Below are 9 crystals of 5 elements. Their band gaps come from calculations with RPBE in SIESTA 5.4.2. The relaxation of the structures was done beforehand, with PBE. The mean atomic mass follows from the formula alone. It is not a result of the calculations.

| crystal | band gap (eV) | mean atomic mass (u) |
|---|---|---|
| K3NaCu4Mo4N8 (I-4m2) | 0.00 | 45 |
| Mg2ZnCd4HgTe8 (Imm2) | 0.96 | 112 |
| Si6Ge4SnPbC4 (Pm) | 0.00 | 52 |
| Mg3Cd3Te2SeS3 (P31m) | 1.27 | 70 |
| YAl2Ga4InN8 (Cm) | 1.78 | 41 |
| BaTiSnPbO6 (P4_2/mmc) | 2.64 | 61 |
| YSc2AlGa2N6 (Pmm2) | 1.09 | 36 |
| Zr2HfSnPb4O12 (I4mm) | 2.34 | 75 |
| Al4In2Sb4AsP (P3m1) | 0.00 | 78 |

In this table, the band gap and the mean atomic mass do not seem to be related.

RPBE usually gives band gaps that are smaller than measured values.